Crystals of space group Cm and their band gap, volume per atom and formation energy

The band gap, volume per atom and formation energy shown here for 13 crystals of space group Cm were not measured but calculated, with r2SCAN as implemented in the unnamed plane-wave code. Unlike the other columns, the mean atomic mass was derived from the formula of each crystal rather than calculated.

```
crystal	mean atomic mass (u)	band gap (eV)	volume per atom (Å³)	formation energy (eV/atom)
NbV3O8	31	0.0	12.028	-2.707
Cd3HgTeS3	95	0.5	27.737	-0.602
AlGaAsP	51	1.8	21.580	-0.586
ZnGaCuS3	49	1.0	18.952	-0.799
Hf2Ti3TaN6	64	0.0	10.456	-1.766
SiGe6C5	44	0.0	13.344	0.712
ZrHf3Si8	71	0.0	16.328	-0.588
Ga2HgSn	115	0.0	22.513	0.136
VMoGe3As	73	0.0	14.877	-0.105
HfSi2Ge3	75	0.0	20.666	0.151
Si3Ge4Sn2C	62	0.0	21.175	0.249
Cu2HgGeTeSeS2	84	0.2	22.806	-0.280
GeSn3Pb4	157	0.0	36.852	0.143
```

Of the crystals in the table, GeSn3Pb4 had the largest volume per atom, at 36.852 Å³, and Hf2Ti3TaN6 the smallest, at 10.456 Å³. A tendency was apparent for the mean atomic mass to be higher in crystals whose volume per atom was larger. An exception to this tendency was AlGaAsP: its volume per atom was larger than that of VMoGe3As (21.580 Å³ against 14.877 Å³), yet its mean atomic mass was lower (51 u against 73 u). Averaged over the 3 crystals that contain tin, the volume per atom was 26.847 Å³, compared with 17.877 Å³ for the remaining crystals.

Calculations of this kind did not establish whether all of these crystals could be made, and some of them existed only on paper.